## A computational survey of maximum shift of a host atom and defect formation energy in hydrogen interstitials

We report the maximum shift of a host atom and defect formation energy of 10 hydrogen interstitials. All values were obtained from MACE-MPA-0 calculations performed with MACE.

```
crystal	crystal structure	defect	max. shift of a host atom (Å)	defect formation energy (eV)
TiNbRu2O8	Cmmm	H interstitial, cell of 25 atoms	0.3	-0.70
Ga4GeO8	C2/m	H interstitial, cell of 27 atoms	0.2	-0.31
TiC	zinc blende	H interstitial, cell of 33 atoms	0.1	-0.26
MgIn2O4	spinel	H interstitial, cell of 29 atoms	0.3	0.61
Zr3HfO8	I-42m	H interstitial, cell of 25 atoms	0.5	0.65
Cd	hcp	H interstitial, cell of 37 atoms	0.3	0.73
Al2O3	R-3	H interstitial, cell of 41 atoms	0.3	0.96
Al4GaAs5	R3m	H interstitial, cell of 31 atoms	0.6	1.12
InAs	wurtzite	H interstitial, +2% biaxial strain in the (0001) plane, cell of 37 atoms	0.7	1.18
In6As5P	P3m1	H interstitial, cell of 37 atoms	0.7	1.26
```

With some exceptions, the crystals with a larger maximum shift of a host atom also show a higher defect formation energy. This tendency is not without exceptions. Although the H interstitial in TiNbRu2O8 has the larger maximum shift of a host atom (0.3 Å against 0.1 Å for the H interstitial in TiC), its defect formation energy of -0.70 eV is lower than that of the H interstitial in TiC, -0.26 eV. A comparable exception arises for the H interstitial in Zr3HfO8 and the H interstitial in Al2O3. The larger maximum shift of a host atom belongs to the H interstitial in Zr3HfO8 (0.5 Å, compared with 0.3 Å for the H interstitial in Al2O3), but the defect formation energy of the H interstitial in Zr3HfO8, 0.65 eV, is lower than that of the H interstitial in Al2O3, 0.96 eV. The 3 crystals that contain arsenic have a mean maximum shift of a host atom of 0.7 Å, compared with 0.3 Å for the remaining entries.